### Effective electron mass and minimum direct gap computed for crystals of two elements

Listed below are the effective electron mass and minimum direct gap of 12 crystals of two elements. All values were calculated with LDA using FLEUR. Prior to these calculations, the structures had been relaxed with r2SCAN.

| crystal | structure | electron mass (mₑ) | minimum direct gap (eV) |
|---|---|---|---|
| ThO2 | fluorite | 1.585 | 4.4 |
| HfO2 | fluorite | 0.794 | 3.6 |
| CrSi2 | P6_422 | 0.787 | 0.5 |
| ZrO2 | fluorite | 0.763 | 3.7 |
| RuP2 | Pnnm | 0.705 | 0.9 |
| BaO | rock salt | 0.499 | 1.9 |
| MgCl2 | rutile | 0.354 | 4.3 |
| CsBr | CsCl type | 0.297 | 4.0 |
| CdCl2 | rutile | 0.286 | 2.1 |
| KI | CsCl type | 0.278 | 3.3 |
| CsI | CsCl type | 0.273 | 3.5 |
| In2O3 | R-3c | 0.152 | 1.1 |

No clear relation between the minimum direct gap and the effective electron mass is seen in this table. A minimum direct gap of 4.4 eV is calculated for ThO2, the largest value in the table. The smallest, 0.5 eV, belongs to CrSi2.